**Calculated values of change in volume per atom and distance to the site's neighbours for point defects in crystals that contain bismuth**

The following table contains the calculated change in volume per atom and distance to the site's neighbours for 9 point defects in crystals that contain bismuth. All values were obtained with PET-OMat-S in UPET.

```json
[
  {"crystal": "Ga2BiSb", "crystal structure": "I-42d", "defect": "Sn-doped, cell of 32 atoms", "change in volume (%)": -1.03, "mean distance to neighbours (Å)": 2.6601},
  {"crystal": "BiFeO3", "crystal structure": "R3c", "defect": "P-doped, cell of 40 atoms", "change in volume (%)": 1.06, "mean distance to neighbours (Å)": 2.2595},
  {"crystal": "Bi2O3", "crystal structure": "P31c", "defect": "12.5% Cd", "change in volume (%)": 0.63, "mean distance to neighbours (Å)": 2.3272},
  {"crystal": "Sc2Ni2BiSb", "crystal structure": "R3m", "defect": "25% Se", "change in volume (%)": -0.91, "mean distance to neighbours (Å)": 2.6526},
  {"crystal": "SrAgBiSe3", "crystal structure": "P2_1/m", "defect": "Hf-doped, cell of 24 atoms", "change in volume (%)": -2.97, "mean distance to neighbours (Å)": 2.7433},
  {"crystal": "RbBi2", "crystal structure": "cubic Laves", "defect": "12.5% K", "change in volume (%)": 0.10, "mean distance to neighbours (Å)": 4.0085},
  {"crystal": "CuBiTeO", "crystal structure": "P4/nmm", "defect": "25% N", "change in volume (%)": 2.76, "mean distance to neighbours (Å)": 2.3015},
  {"crystal": "NaTi2BiO6", "crystal structure": "R3", "defect": "25% Nb", "change in volume (%)": 1.98, "mean distance to neighbours (Å)": 2.0367},
  {"crystal": "Ti4Bi2O11", "crystal structure": "C2/m", "defect": "As-doped, cell of 51 atoms", "change in volume (%)": 0.33, "mean distance to neighbours (Å)": 2.2778}
]
```

- The change in volume per atom ranged from −2.97 % for Hf-doped SrAgBiSe3 to 2.76 % for CuBiTeO with 25% N.
- A tendency was seen for the distance to the site's neighbours to be smaller in crystals with a larger change in volume per atom.
- For RbBi2 with 12.5% K and Sn-doped Ga2BiSb, the relation was reversed: RbBi2 with 12.5% K had the larger change in volume per atom (0.10 %, compared with −1.03 %), yet its distance to the site's neighbours (4.0085 Å) was larger than that of Sn-doped Ga2BiSb (2.6601 Å).
- Another exception concerned CuBiTeO with 25% N and P-doped BiFeO3. The change in volume per atom of CuBiTeO with 25% N, 2.76 %, was larger than the 1.06 % of P-doped BiFeO3, whereas its distance to the site's neighbours, 2.3015 Å, was larger than the 2.2595 Å found for P-doped BiFeO3.
- The 5 crystals that contain oxygen had a mean change in volume per atom of 1.35 %, compared with −1.20 % for the remainder.